# Crystals that contain oxygen: calculated formation energy, band gap on the k-point mesh and volume per atom

Using PBE+U within VASP 6.6.1, we calculated the formation energy, band gap on the k-point mesh and volume per atom of 6 crystals that contain oxygen. The results are collected in the table. A gap below 0.1 eV counts as zero. The mean atomic mass is fixed by the chemical formula and therefore does not depend on the calculations.

```json
[
  {"crystal": "Rb2V4O9", "structure": "P4_2/m", "formation energy (eV/atom)": -2.461, "mean atomic mass (u)": 34.58, "gap on the k-point mesh (eV)": 2.35, "volume per atom (Å³)": 16.99},
  {"crystal": "Zn3InFeO6", "structure": "Cm", "formation energy (eV/atom)": -1.808, "mean atomic mass (u)": 42.07, "gap on the k-point mesh (eV)": 1.29, "volume per atom (Å³)": 12.41},
  {"crystal": "TiMnZnO4", "structure": "P4_122", "formation energy (eV/atom)": -2.591, "mean atomic mass (u)": 33.17, "gap on the k-point mesh (eV)": 1.23, "volume per atom (Å³)": 11.58},
  {"crystal": "RbCrGaO4", "structure": "Imm2", "formation energy (eV/atom)": -2.089, "mean atomic mass (u)": 38.74, "gap on the k-point mesh (eV)": 1.57, "volume per atom (Å³)": 18.09},
  {"crystal": "CaTbMn2O6", "structure": "Pmn2_1", "formation energy (eV/atom)": -2.793, "mean atomic mass (u)": 40.49, "gap on the k-point mesh (eV)": 0.00, "volume per atom (Å³)": 11.24},
  {"crystal": "Lu3Mn2O7", "structure": "I4/mmm", "formation energy (eV/atom)": -2.864, "mean atomic mass (u)": 62.23, "gap on the k-point mesh (eV)": 0.00, "volume per atom (Å³)": 12.13}
]
```

- For the 3 entries that contain manganese, the mean band gap on the k-point mesh amounts to 0.41 eV, as against 1.74 eV for the rest.
- Crystals with a larger band gap on the k-point mesh tend to have a larger volume per atom.
- One departure from the trend concerns Rb2V4O9 and RbCrGaO4: the band gap on the k-point mesh of Rb2V4O9 is larger (2.35 eV versus 1.57 eV), yet its volume per atom (16.99 Å³) is smaller than that of RbCrGaO4 (18.09 Å³).

These results do not show that every crystal considered can be synthesised. Several of the structures are hypothetical.